This table gives calculated values of the maximum zone-centre phonon frequency without LO shift and volume per atom for 8 crystals that contain zinc. The calculations used BLYP as implemented in SIESTA. The column for mean atomic mass is derived from the formula rather than from the calculations.

```
crystal	max. phonon at Γ, no LO shift (cm⁻¹)	mean atomic mass (u)	volume per atom (Å³)
Zn2PCl (P-4m2)	338.21	49	27.07
ZnO (P4_2/mnm)	571.72	41	13.17
Mg3ZnN (Pm-3m)	486.40	30	16.14
Y2ZnPt (P4/mmm)	180.84	110	22.66
TiZn (CsCl type)	184.85	57	15.86
ZnCu (Pmma)	232.30	64	13.46
ZnPbSeS (R3m)	297.50	96	28.23
MgZn (Pmma)	252.29	45	17.96
```

On the whole, the crystals whose mean atomic mass is higher are those whose maximum zone-centre phonon frequency without LO shift is lower. ZnPbSeS and TiZn go against this tendency. The mean atomic mass of ZnPbSeS is higher (96 u against 57 u), while its maximum zone-centre phonon frequency without LO shift is higher: 297.50 cm⁻¹ against 184.85 cm⁻¹.

As BLYP usually overestimates volumes a little, the densities here are likely slightly lower than measured.